Calculated band gaps for crystals that contain aluminium

For 19 crystals that contain aluminium, band gaps were computed using PBE in CP2K, and the results are collected below. Geometries come from an earlier relaxation with PBEsol. Unlike the other columns, the mean atomic mass needs no calculation, only the formula. Usually PBE gives band gaps below the measured ones. Caution: being calculated does not mean a crystal can be made. Some in this list exist only on paper.

```
crystal	mean atomic mass (u)	band gap (eV)
NaLiAl2Si4O12 (C2)	19	5.539
Al3P2N (Imm2)	26	0.347
AlAsO4 (P-42_1m)	28	1.600
ScAlFe2O6 (R3)	28	0.972
YAl2N3 (Cmc2_1)	31	2.319
Sc6AlInN8 (Cm)	33	0.516
LaScAl2O6 (P4/nbm)	33	2.760
Sc2Al3In3O12 (R3)	35	3.138
LaYAl2O6 (R32)	38	4.753
AlGaS3 (Cm)	39	1.332
Al4Ni3Ag (Cmmm)	49	0.000
AlFe3Co2 (P4/mmm)	52	0.000
AlInAsP (R3m)	62	1.274
Y2AlGaNi8 (Cmmm)	62	0.000
ZnAlPd (half-Heusler)	66	0.000
Al2Ga6SbAs7 (P3m1)	70	0.000
AlNiRu2 (Heusler)	72	0.000
Al5Co2Pt3 (Cmmm)	84	0.000
AlPtW6 (Pm-3)	166	0.000
```

Sorting by band gap puts the crystals roughly, but not strictly, in order of falling mean atomic mass. LaYAl2O6 and Al3P2N go against this: LaYAl2O6 has the larger band gap (4.753 eV against 0.347 eV), yet its mean atomic mass is higher, 38 u against 26 u.

Compare Sc2Al3In3O12 with ScAlFe2O6 as well. The band gap of Sc2Al3In3O12 is larger (3.138 eV vs 0.972 eV), while the mean atomic mass of Sc2Al3In3O12 is higher (35 u vs 28 u). Splitting the table, the 6 crystals that contain oxygen give a mean band gap of 3.127 eV, and the remaining ones 0.445 eV.